### Calculated mean nearest-neighbour distance and surface energy for films with (001) faces that contain tellurium

Calculated quantities: mean nearest-neighbour distance and surface energy. Set: 10 films with (001) faces that contain tellurium. Method: PET-OMat-S. Program: UPET 0.3.1.

| crystal | crystal structure | film | mean nearest-neighbour distance (Å) | surface energy (J/m²) |
|---|---|---|---|---|
| ReTe2(001) | Pa-3 | 13.1 Å | 2.6560 | 0.405 |
| SnTe(001) | rock salt | 12.6 Å | 2.9883 | 0.106 |
| Te(001) | Pm-3m | 16.0 Å | 3.1700 | 0.110 |
| InTe(001) | rock salt | 9.4 Å | 3.0953 | 0.159 |
| Ta4InTe4Se4(001) | F-43m | 5.6 Å | 2.6468 | 0.220 |
| Ti5Te4(001) | I4/m | 3.7 Å | 2.7038 | 0.927 |
| CrGeTe2(001) | Pnnm | 4.1 Å | 2.7599 | 0.174 |
| Fe2TeO6(001) | P4_2/mnm | 4.5 Å | 1.9390 | 1.464 |
| ZrTe(001) | Pnma | 10.5 Å | 2.8781 | 0.883 |
| Ru2Sb2TeS(001) | P2_1 | 12.0 Å | 2.4655 | 1.369 |

The largest value of surface energy is found for Fe2TeO6(001), the smallest for SnTe(001). The two values are 1.464 J/m² and 0.106 J/m². Crystals with a larger mean nearest-neighbour distance mostly have a lower surface energy. Compare Ti5Te4(001) (mean nearest-neighbour distance 2.7038 Å, surface energy 0.927 J/m²) with Ta4InTe4Se4(001) (mean nearest-neighbour distance 2.6468 Å, surface energy 0.220 J/m²). Here the crystal with the larger mean nearest-neighbour distance has the higher surface energy.